Calculated values of density and mean nearest-neighbour distance for crystals that contain cadmium

The table collects the calculated density and mean nearest-neighbour distance of 12 crystals that contain cadmium, obtained with PET-OMat-S as implemented in UPET 0.3.1. It should be kept in mind that the mean atomic mass follows from the formula and is not a calculated result.

\begin{tabular}{lrrr}
\hline
crystal & mean atomic mass (u) & density (g/cm³) & mean nearest-neighbour distance (Å) \\
\hline
ZnCdO2 (Pmc2\_1) & 52.4 & 6.0 & 2.0574 \\
NbAlCd2S6 (R3) & 53.7 & 4.1 & 2.4156 \\
Li2CdSiSe4 (I-4) & 58.8 & 3.9 & 2.4216 \\
MgCdGe (half-Heusler) & 69.8 & 5.1 & 2.8095 \\
AlInCdTe2S2 (C2) & 81.9 & 4.5 & 2.4690 \\
Cd4Hg2Se3S3 (P3m1) & 98.7 & 5.8 & 2.6112 \\
ZnCdTe2 (I-42d) & 108.2 & 5.5 & 2.7296 \\
CdPb2SeS2 (P3m1) & 111.7 & 7.2 & 2.9003 \\
MgCdHg2Te3S (Pmm2) & 119.1 & 6.0 & 2.7180 \\
CdAu2GeTe4 (I-42m) & 136.2 & 6.9 & 2.7325 \\
CdHg5Te6 (Pm) & 156.7 & 7.0 & 2.8827 \\
CdPt3 (Cu3Au type) & 174.4 & 17.6 & 2.8563 \\
\hline
\end{tabular}

The largest mean nearest-neighbour distance in the table is found for CdPb2SeS2 (2.9003 Å), and the smallest mean nearest-neighbour distance for ZnCdO2 (2.0574 Å). In most cases, the mean atomic mass is higher where the mean nearest-neighbour distance is larger. The tendency does not hold for MgCdGe and MgCdHg2Te3S. With a mean nearest-neighbour distance of 2.8095 Å, MgCdGe exceeds MgCdHg2Te3S (2.7180 Å), but its mean atomic mass, 69.8 u, is lower than that of MgCdHg2Te3S, 119.1 u.